# Crystals that contain aluminium: density and minimum direct gap

The following table reports calculated density and minimum direct gap for 13 crystals that contain aluminium. The calculations were made with PBEsol, and VASP was used throughout.

| crystal | density (g/cm³) | minimum direct gap (eV) |
|---|---|---|
| AlGa3Sb4 (Pmm2) | 5.2 | 0.3 |
| SrHfAl2O6 (I-42m) | 6.9 | 3.2 |
| Al4Ga4AsP7 (P3m1) | 3.4 | 1.2 |
| Al7Sb4P3 (R3m) | 3.6 | 0.4 |
| LaSc2AlO6 (P-3m1) | 4.5 | 3.1 |
| YScAl2O6 (I-42m) | 4.9 | 3.0 |
| ScAl2Ga3N6 (P3m1) | 4.7 | 2.6 |
| Al3InP4 (Pmm2) | 3.1 | 1.4 |
| YAlSe3 (Imma) | 5.1 | 0.6 |
| Al3Ga3As4P2 (P3m1) | 4.1 | 1.0 |
| Al2GaP3 (C222) | 2.9 | 1.5 |
| MgSc2Al2CdO8 (Pm) | 4.3 | 3.1 |
| ScAlN2 (Pmmn) | 4.2 | 0.8 |

The density and the minimum direct gap do not appear to be related in any systematic way here.